### Titanium vacancies: density of states near the Fermi level and maximum shift of a host atom

Listed here are 9 titanium vacancies together with their density of states near the Fermi level and maximum shift of a host atom, each obtained from an r2SCAN calculation in the unnamed plane-wave code.

```
crystal	crystal structure	defect	DOS within 0.4 eV of the Fermi level (states/eV per atom)	max. shift of a host atom (Å)
TiGa3	Cu3Au type	Ti vacancy, cell of 31 atoms	0.4	0.077
ZrTi7N4	Amm2	Ti vacancy (site 3 of 4), cell of 23 atoms	0.6	0.112
TiCu	P4/mmm	Ti vacancy, cell of 31 atoms	1.1	0.209
HfTi2WO8	Pmm2	Ti vacancy (site 2 of 2), cell of 23 atoms	0.0	0.745
Ti2N	P4_2/mnm	Ti vacancy, cell of 23 atoms	0.6	0.112
TiTaNb2C4	P4mm	Ti vacancy, cell of 31 atoms	0.3	0.095
Ti3MoSi4	Pmmm	Ti vacancy (site 3 of 3), −1.5% biaxial strain in the (010) plane, cell of 31 atoms	0.5	0.220
HfTi2N3	P-3m1	Ti vacancy, cell of 23 atoms	0.3	0.110
Ti4HgPbC2	P-6m2	Ti vacancy (site 1 of 2), cell of 31 atoms	0.5	0.101
```

At 0.745 Å, the maximum shift of a host atom of the Ti vacancy in HfTi2WO8 is the largest listed, whereas that of the Ti vacancy in TiGa3, at 0.077 Å, is the smallest. Plotted against each other, the maximum shift of a host atom and the density of states near the Fermi level of these crystals scatter without a clear trend.